## Results for point defects in crystals that contain arsenic, maximum gap near the Fermi level and maximum atomic spin moment

Below are 9 point defects in crystals that contain arsenic with their maximum gap near the Fermi level and maximum atomic spin moment. The values were calculated with HSEsol, using VASP 6.6.1. These values rest on structures relaxed with PBEsol.

| crystal | crystal structure | defect | max. gap near the Fermi level (eV) | max. spin moment of an atom (μB) |
|---|---|---|---|---|
| Al3Tl3SbAs2P3 | P31m | Tl vacancy (next to 3 P and 1 Sb), cell of 35 atoms | 0.313 | 0.3 |
| In6AsP5 | C222 | 10% Ge | 0.506 | 0.2 |
| MoAsBr | – | Se-doped, sheet, cell of 36 atoms | 0.856 | 0.1 |
| Al2SbAs | P-4m2 | 5% Hg | 0.797 | 0.1 |
| CsY2AsC | P4mm | P-doped, cell of 30 atoms | 0.792 | 0.1 |
| AlAs | wurtzite | H interstitial, cell of 37 atoms | 2.034 | 0.1 |
| Al2AsP | Cm | As vacancy (site 3 of 3), cell of 47 atoms | 0.673 | 0.1 |
| In2AsP | P3m1 | P vacancy, cell of 35 atoms | 0.710 | 0.0 |
| GaInAs2 | R3m | Ga-on-As antisite (next to 1 Ga and 3 In), cell of 28 atoms | 0.422 | 0.0 |

- The H interstitial in AlAs has the largest maximum gap near the Fermi level in the table (2.034 eV). The smallest maximum gap near the Fermi level belongs to the Tl vacancy in Al3Tl3SbAs2P3 (0.313 eV).
- Sorting by maximum gap near the Fermi level does not sort the maximum atomic spin moment in any recognizable way.
- The mean maximum gap near the Fermi level is 0.550 eV for the 4 crystals that contain phosphorus and 0.980 eV for the remainder.